The table lists the mean nearest-neighbour distance and density of states near the Fermi level of 7 crystals of three elements, which I calculated with r2SCAN in VASP 6.6.1. Unlike the other columns, the mean atomic mass follows directly from the formula.

| crystal | structure | mean nearest-neighbour distance (Å) | mean atomic mass (u) | DOS within 0.2 eV of the Fermi level (states/eV per atom) |
|---|---|---|---|---|
| CaSnPb2 | P4/mmm | 3.438 | 143.30 | 0.330 |
| LaLuSn6 | P4/mmm | 3.285 | 128.27 | 0.499 |
| HfTa3C4 | C2/m | 2.237 | 96.17 | 0.274 |
| InNi2Ag3 | P-6m2 | 2.691 | 92.64 | 0.580 |
| IrRuSi2 | P4/mmm | 2.551 | 87.36 | 0.596 |
| TiW3N4 | P3m1 | 1.958 | 81.93 | 0.462 |
| TlCuO2 | P-4m2 | 2.074 | 74.98 | 0.675 |

As a tendency, I see a larger mean nearest-neighbour distance in the crystals whose mean atomic mass is higher. An exception to this tendency: HfTa3C4 has a mean atomic mass of 96.17 u, above the 92.64 u of InNi2Ag3, but its mean nearest-neighbour distance (2.237 Å) is smaller than that of InNi2Ag3 (2.691 Å). CaSnPb2 has the largest mean nearest-neighbour distance in the table (3.438 Å), and TiW3N4 has the smallest mean nearest-neighbour distance (1.958 Å).